Point defects in crystals that contain oxygen: maximum atomic spin moment and maximum gap near the Fermi level

The values in this table are calculated maximum atomic spin moment and maximum gap near the Fermi level for 11 point defects in crystals that contain oxygen, obtained with PBEsol as implemented in Quantum ESPRESSO. Structures used here come from an earlier relaxation with PBE.

| crystal | crystal structure | defect | max. spin moment of an atom (μB) | max. gap near the Fermi level (eV) |
|---|---|---|---|---|
| MgI2O6 | P2_1 | 8.33% F | 0.2 | 1.40 |
| Si2GeO6 | C2 | Sb-doped, cell of 36 atoms | 0.2 | 2.18 |
| LaScNb2O8 | I-4 | Cu interstitial, cell of 25 atoms | 0.2 | 1.68 |
| GaCuO2 | P6_3/mmc | 25% Zn | 0.2 | 0.35 |
| Al2O3 | C2/m | Zr-doped, cell of 30 atoms | 0.3 | 3.61 |
| Sc2Si2O7 | C2/m | Al-doped, cell of 33 atoms | 0.3 | 3.95 |
| SiO2 | P4_12_12 | H interstitial, cell of 25 atoms | 0.8 | 3.50 |
| Be2Al3GaO8 | Pm | Al vacancy (site 1 of 3), cell of 41 atoms | 0.8 | 3.09 |
| Li2TaNbO6 | R3 | Ta vacancy, cell of 39 atoms | 0.8 | 2.16 |
| LiNbGeO5 | Pnma | Li-on-Nb antisite, cell of 32 atoms | 1.1 | 2.54 |
| Cr3FeO6 | R3 | Li interstitial, cell of 41 atoms | 3.4 | 0.40 |

Within this table, the maximum atomic spin moment does not follow the maximum gap near the Fermi level in any clear way. The largest maximum gap near the Fermi level in the table belongs to Al-doped Sc2Si2O7, at 3.95 eV, and the smallest to GaCuO2 with 25% Zn, at 0.35 eV. The mean maximum gap near the Fermi level is 3.21 eV for the 3 crystals that contain silicon and 1.90 eV for the others.